For 19 crystals of two elements, mean nearest-neighbour distance, elastic constant C13 and elastic constant C12 were calculated with MACE-MPA-0 in MACE and are given in the table.

| crystal | structure | mean nearest-neighbour distance (Å) | C13 (GPa) | C12 (GPa) |
|---|---|---|---|---|
| NaSb | P4/mmm | 3.29 | 16.55 | 25 |
| GeO2 | I-42d | 1.77 | 20.55 | -9 |
| Ge3As4 | P31c | 2.48 | 23.84 | 32 |
| GePb9 | R3m | 2.94 | 23.91 | 25 |
| TmSc | WC type | 3.33 | 25.52 | 28 |
| HfO2 | P4_2/nmc | 2.06 | 42.95 | 242 |
| NiAg9 | P-6m2 | 2.85 | 51.57 | 75 |
| Sc3S2 | R-3m | 2.58 | 58.21 | 32 |
| WSn2 | P6_422 | 2.90 | 84.79 | 46 |
| Mn3Co5 | P3m1 | 2.43 | 88.78 | 154 |
| CoAg | P4/nmm | 2.58 | 94.65 | 57 |
| Al4Rh | I4/m | 2.71 | 103.15 | 102 |
| Ta3Cu2 | P-3m1 | 2.59 | 127.01 | 202 |
| Fe2Pd | I4/mmm | 2.61 | 132.42 | 52 |
| Nb2Ni | I4/mcm | 2.59 | 144.65 | 193 |
| TaB2 | P6/mmm | 2.01 | 154.47 | 62 |
| TaPd3 | I4/mmm | 2.78 | 175.59 | 211 |
| VB2 | P6_3/mmc | 1.90 | 184.69 | 177 |
| Ru7Si4 | P-6m2 | 2.42 | 192.31 | 280 |

In most pairs of crystals, the one with the higher elastic constant C12 also had the higher elastic constant C13. HfO2 and Fe2Pd did not fit the tendency. HfO2 had the higher elastic constant C12, 242 GPa against 52 GPa, and still the lower elastic constant C13, 42.95 GPa against 132.42 GPa. Of the crystals listed, Ru7Si4 had the highest elastic constant C12, 280 GPa, and GeO2 the lowest elastic constant C12, -9 GPa. The 3 crystals that contain germanium had a mean elastic constant C12 of 16 GPa, the others one of 121 GPa.